# Density and volume per atom for a set of crystals of three elements

This table records the density and volume per atom calculated for 9 crystals of three elements. UPET 0.3.1 was used with PET-OMAD-S throughout. The mean atomic mass was taken from the formula and was not calculated.

```
crystal            mean atomic mass (u)  density (g/cm³)  volume per atom (Å³)
TiAlRu2 (Heusler)                 69.25              8.4                 13.62
TiMoN (I4_1md)                    52.61              7.4                 11.88
Ba3Ta2O8 (R-3m)                   69.38              6.7                 17.19
Sr2PdO3 (Immm)                    54.94              6.2                 14.75
InBiS2 (P2_1/m)                   96.98              6.2                 26.18
Li2ScAg2 (C2/m)                   54.92              5.4                 16.81
Si2Ge9Sn (Cm)                     69.05              5.0                 23.11
Y3Si2I (P-3m1)                    74.96              4.7                 26.31
CsRb2I3 (P-3m1)                  114.09              4.4                 42.81
```

In most cases, a larger volume per atom went with a lower density. One counterexample was Ba3Ta2O8, whose volume per atom of 17.19 Å³ was larger than that of Sr2PdO3, at 14.75 Å³. Its density, 6.7 g/cm³, was nevertheless higher than the 6.2 g/cm³ found for Sr2PdO3. Ba3Ta2O8 was denser than Sr2PdO3 despite its larger volume per atom. Its mean atomic mass of 69.38 u, against 54.94 u for Sr2PdO3, accounted for this. Of the crystals in the table, TiAlRu2 had the highest density, at 8.4 g/cm³, and CsRb2I3 the lowest, at 4.4 g/cm³.